# Crystals of three elements: elastic constant C44, elastic constant C33, maximum zone-centre phonon frequency without LO shift and mean nearest-neighbour distance

The following table holds calculated values. It gives the elastic constant C44, elastic constant C33, maximum zone-centre phonon frequency without LO shift and mean nearest-neighbour distance for 10 crystals of three elements. The calculations used Stillinger-Weber in LAMMPS.

```
crystal            C44 (GPa)  C33 (GPa)  max. phonon at Γ, no LO shift (cm⁻¹)  mean nearest-neighbour distance (Å)
Zn3HgTe4 (P6_3mc)         17         77                                273.02                               2.6617
Hg3Se2S (I-4m2)           25         77                                336.99                               2.5886
Hg3SeS2 (I-4m2)           27         84                                343.33                               2.5560
Cd6TeS5 (P31m)            34        112                                375.56                               2.5479
Cd6SeS5 (P-4m2)           44        104                                380.76                               2.5371
CdHg4S5 (R3m)             24        111                                367.54                               2.5333
ZnCdSe2 (P-4m2)           31         88                                314.70                               2.5090
ZnHgS2 (P-4m2)            20         99                                441.59                               2.4015
Zn2HgS3 (P6_3mc)          22        127                                456.26                               2.3658
Zn3HgS4 (P3m1)            21        124                                460.14                               2.3571
```

No crystal in the table has an elastic constant C44 above that of Cd6SeS5, which is 44 GPa. None has an elastic constant C44 below that of Zn3HgTe4, which is 17 GPa. Sorting these crystals by mean nearest-neighbour distance gives no clear pattern in the elastic constant C44.